For 15 crystals of space group R-3c, the table gives band gaps. The values come from HSE06@PBE calculations that I run in GPAW. The structures come from an earlier relaxation with PBE, not with the method used here. The column with the mean atomic mass needs no calculation beyond the formula.

| crystal | band gap (eV) | mean atomic mass (u) |
|---|---|---|
| Ga2S3 | 1.1 | 47.13 |
| AlInS3 | 2.0 | 47.60 |
| GaInO3 | 2.7 | 46.51 |
| Sr4PdO6 | 3.2 | 50.26 |
| AgNO3 | 3.5 | 33.97 |
| Sr3ZnPtO6 | 4.1 | 56.30 |
| InBO3 | 4.3 | 34.73 |
| YGaO3 | 5.3 | 41.33 |
| K3CO3F | 5.7 | 24.54 |
| InF3 | 6.1 | 42.95 |
| Y2O3 | 6.1 | 45.16 |
| GaF3 | 6.9 | 31.68 |
| MgCO3 | 7.1 | 16.86 |
| CaCO3 | 7.1 | 20.02 |
| AlF3 | 9.9 | 20.99 |

As a rule, though not a strict one, a crystal with a larger band gap has a lower mean atomic mass. Compare Y2O3 with AgNO3. The band gap is 6.1 eV for Y2O3 and 3.5 eV for AgNO3. The mean atomic mass is 45.16 u and 33.97 u. So Y2O3 has the larger band gap and yet the higher mean atomic mass. The crystals that contain fluorine (4 of them) have a mean band gap of 7.2 eV, the others one of 4.2 eV. With one element going down a group (AlF3 9.9 eV, GaF3 6.9 eV, InF3 6.1 eV), the band gap falls step by step. Of all the crystals here, AlF3 comes out with the largest band gap (9.9 eV), while Ga2S3 has the smallest (1.1 eV).